Using UPET 0.3.1 with PET-MAD-S 1.6, we calculated the elastic constant C13, longitudinal speed of sound and elastic constant C33 of 16 crystals that contain arsenic. The results are tabulated here.

<table>
<tr><th>crystal</th><th>structure</th><th>C13 (GPa)</th><th>longitudinal speed of sound (km/s)</th><th>C33 (GPa)</th></tr>
<tr><td>Na6BiAs</td><td>P-6m2</td><td>5</td><td>3.260</td><td>49</td></tr>
<tr><td>In2BiAs</td><td>P-4m2</td><td>40</td><td>3.104</td><td>66</td></tr>
<tr><td>In3SbAs2</td><td>I-4m2</td><td>41</td><td>3.831</td><td>71</td></tr>
<tr><td>Ga2InAs3</td><td>I-4m2</td><td>44</td><td>4.434</td><td>94</td></tr>
<tr><td>AlInSbAs</td><td>R3m</td><td>29</td><td>4.193</td><td>100</td></tr>
<tr><td>Ga3AlAs4</td><td>P-4m2</td><td>46</td><td>4.931</td><td>101</td></tr>
<tr><td>Ga5InSb4As2</td><td>P3m1</td><td>26</td><td>4.120</td><td>108</td></tr>
<tr><td>Al2Ga2Sb3As</td><td>R3m</td><td>27</td><td>4.503</td><td>113</td></tr>
<tr><td>Ga4SbAs4N</td><td>R3m</td><td>33</td><td>4.464</td><td>116</td></tr>
<tr><td>GaInAs2</td><td>P3m1</td><td>28</td><td>4.306</td><td>129</td></tr>
<tr><td>Al7Sb2As4P</td><td>R3m</td><td>33</td><td>5.469</td><td>131</td></tr>
<tr><td>Al3In2As3P2</td><td>R3m</td><td>35</td><td>5.248</td><td>134</td></tr>
<tr><td>Ga3As2P</td><td>P3m1</td><td>30</td><td>5.036</td><td>142</td></tr>
<tr><td>InPt6As</td><td>P4/mmm</td><td>164</td><td>3.646</td><td>229</td></tr>
<tr><td>GaB2SbAs2</td><td>P3m1</td><td>39</td><td>5.816</td><td>230</td></tr>
<tr><td>Mo2AsP</td><td>P-6m2</td><td>112</td><td>6.662</td><td>449</td></tr>
</table>

Across the set, longitudinal speed of sound spans 3.104 km/s (In2BiAs) to 6.662 km/s (Mo2AsP). Crystals with a higher longitudinal speed of sound tend to have a higher elastic constant C33 as well. An exception is Ga3AlAs4, whose longitudinal speed of sound of 4.931 km/s exceeds that of InPt6As (3.646 km/s), yet whose elastic constant C33 (101 GPa) is lower than that of InPt6As (229 GPa). On average, longitudinal speed of sound is 5.604 km/s for the 4 crystals that contain phosphorus and 4.217 km/s for the rest.